The following table summarises calculated maximum atomic spin moment, formation energy and volume per atom for 19 crystals of space group R-3m that contain oxygen, obtained with PBE+U in VASP. Unlike the other columns, the mean atomic mass does not come from the calculations. It is fixed by the formula of each crystal.

| crystal | mean atomic mass (u) | max. spin moment of an atom (μB) | formation energy (eV/atom) | volume per atom (Å³) |
|---|---|---|---|---|
| Ba4VRe2O12 | 61.3 | 2.27 | -2.78 | 14.1 |
| Cd4NiO5 | 58.8 | 1.78 | -1.30 | 12.8 |
| Co2Re2O7 | 54.8 | 2.78 | -1.53 | 11.6 |
| V3Tl2NiO8 | 53.4 | 1.88 | -1.84 | 12.9 |
| CrNi3Ag4O8 | 49.2 | 2.88 | -0.94 | 11.2 |
| Ba2CaV2O8 | 41.9 | 0.00 | -2.99 | 15.6 |
| Mn6InO8 | 38.2 | 4.44 | -1.75 | 15.2 |
| K2Fe3PdO6 | 37.3 | 3.73 | -1.44 | 17.0 |
| Li2Mn3BiO8 | 36.8 | 3.90 | -1.91 | 12.0 |
| NbCo5O8 | 36.8 | 2.71 | -1.73 | 11.2 |
| FeNi6O8 | 35.7 | 3.93 | -1.25 | 9.9 |
| Li4Cr3BiO8 | 32.5 | 2.97 | -2.12 | 10.4 |
| Li4Ni3WO8 | 32.2 | 1.76 | -1.89 | 9.4 |
| NaFe5O8 | 30.7 | 4.24 | -1.71 | 11.1 |
| Na3MnCo3O8 | 28.6 | 3.13 | -1.68 | 10.4 |
| Na2Cr3NiO8 | 27.8 | 2.31 | -1.91 | 11.5 |
| Li2VCo3O8 | 26.4 | 0.00 | -1.83 | 9.5 |
| Li2Mn3FeO8 | 25.9 | 4.32 | -2.00 | 10.5 |
| Li2Ti3CoO8 | 24.6 | 2.68 | -2.96 | 10.8 |

On the whole, the volume per atom follows the mean atomic mass, with crystals of higher mean atomic mass mostly showing a larger volume per atom. Comparing Li4Ni3WO8 with Li2Ti3CoO8 shows a departure from the tendency: Li4Ni3WO8 has the higher mean atomic mass (32.2 u versus 24.6 u) but the smaller volume per atom (9.4 Å³ versus 10.8 Å³). The volume per atom ranges from 9.4 Å³ for Li4Ni3WO8 to 17.0 Å³ for K2Fe3PdO6.